**Films with (11-20) faces: mean nearest-neighbour distance and minimum direct gap**

Calculated with PBE in GPAW 26.7.0, the mean nearest-neighbour distance and minimum direct gap of 11 films with (11-20) faces are summarized in the following table.

| crystal | crystal structure | film | mean nearest-neighbour distance (Å) | minimum direct gap (eV) |
|---|---|---|---|---|
| CaZn2As2(11-20) | P-3m1 | 6.3 Å | 2.5897 | 0.603 |
| Ga3As2P(11-20) | P3m1 | 5.9 Å | 2.4349 | 0.729 |
| ZnSiAsP(11-20) | – | 8 Å, As at the surface | 2.3213 | 0.255 |
| ZnHgS2(11-20) | R3m | 6.0 Å | 2.3529 | 1.535 |
| AlInSbAs(11-20) | R3m | 8.8 Å | 2.5692 | 0.939 |
| Rb4AuIrC4(11-20) | P-3m1 | 8.3 Å | 2.1158 | 0.230 |
| Pb3SeS2(11-20) | P-3m1 | 4.3 Å | 2.7458 | 1.842 |
| AlGa2SbAs2(11-20) | P3m1 | 8.4 Å | 2.5091 | 1.102 |
| Al3Ga2SbAs4(11-20) | R3m | 6.2 Å | 2.4980 | 0.294 |
| CdHgS2(11-20) | R3m | 6.3 Å | 2.5096 | 1.295 |
| Cd2TeSe(11-20) | P3m1 | 4.5 Å | 2.6449 | 2.150 |

Among the crystals listed, the largest mean nearest-neighbour distance is found for Pb3SeS2(11-20), at 2.7458 Å, while Rb4AuIrC4(11-20) has the smallest, at 2.1158 Å. Crystals with a larger mean nearest-neighbour distance tend to have a larger minimum direct gap as well. For CaZn2As2(11-20) and ZnHgS2(11-20), the trend does not hold: the mean nearest-neighbour distance is 2.5897 Å for CaZn2As2(11-20) and 2.3529 Å for ZnHgS2(11-20), whereas the minimum direct gap is 0.603 eV and 1.535 eV, respectively, so the minimum direct gap of CaZn2As2(11-20) is smaller. Al3Ga2SbAs4(11-20) and CdHgS2(11-20) have nearly the same mean nearest-neighbour distance (2.4980 Å and 2.5096 Å) but clearly different minimum direct gaps (0.294 eV and 1.295 eV).